Each row of the table is one of 8 crystals of space group P-6m2. The columns give the formation energy, minimum optical phonon frequency and density. All entries were obtained with MACE-MPA-0 in MACE.

| crystal | formation energy (eV/atom) | min. optical phonon at Γ (cm⁻¹) | density (g/cm³) |
|---|---|---|---|
| La2YAlO6 | −3.44 | −187 | 5.25 |
| SnSiO4 | −2.14 | −133 | 2.55 |
| CsBa2AsCl2 | −1.76 | 33 | 3.89 |
| Nb4CrN5 | −0.89 | 68 | 7.75 |
| GaAlN2 | −0.78 | −290 | 4.85 |
| Al2Ga2Cu7 | −0.11 | −47 | 7.07 |
| Cu6PtRh | −0.04 | 72 | 11.02 |
| TaVB2 | 0.07 | 157 | 7.91 |

The density ranges from 2.55 g/cm³ for SnSiO4 to 11.02 g/cm³ for Cu6PtRh. The formation energy and the density tend to rise together. This holds for most, though not necessarily all, entries. CsBa2AsCl2 does not fit this pattern when set beside La2YAlO6. Its formation energy is higher, −1.76 eV/atom against −3.44 eV/atom. Its density is lower, 3.89 g/cm³ against 5.25 g/cm³. Negative entries in the phonon table stand for imaginary frequencies. An imaginary frequency means that the structure is not stable in this form.